Each row holds one of 6 crystals of three elements. The columns give elastic constant C13 and elastic constant C12. The values come from calculations with PBE+D3 in VASP.

```json
[
  {"crystal": "ZnGeN2", "structure": "R-3m", "C13 (GPa)": 80.72, "C12 (GPa)": 117.58},
  {"crystal": "Cd2TeS", "structure": "P-4m2", "C13 (GPa)": 42.17, "C12 (GPa)": 29.67},
  {"crystal": "ZnSiN2", "structure": "R-3m", "C13 (GPa)": 91.87, "C12 (GPa)": 127.52},
  {"crystal": "Zn2TeS", "structure": "P-4m2", "C13 (GPa)": 49.04, "C12 (GPa)": 27.89},
  {"crystal": "LaHS", "structure": "P4/nmm", "C13 (GPa)": 53.27, "C12 (GPa)": 63.22},
  {"crystal": "Al3SbAs2", "structure": "I-4m2", "C13 (GPa)": 47.43, "C12 (GPa)": 25.09}
]
```

The elastic constant C12 and the elastic constant C13 tend to rise together in this table. One exception is Cd2TeS. Its elastic constant C12 of 29.67 GPa exceeds the 27.89 GPa of Zn2TeS. Its elastic constant C13, 42.17 GPa, is nevertheless lower than the 49.04 GPa of Zn2TeS. In the table, 3 crystals contain zinc. Their mean elastic constant C12 is 91.00 GPa, against 39.33 GPa for the rest. The elastic constant C12 ranges from 25.09 GPa for Al3SbAs2 to 127.52 GPa for ZnSiN2.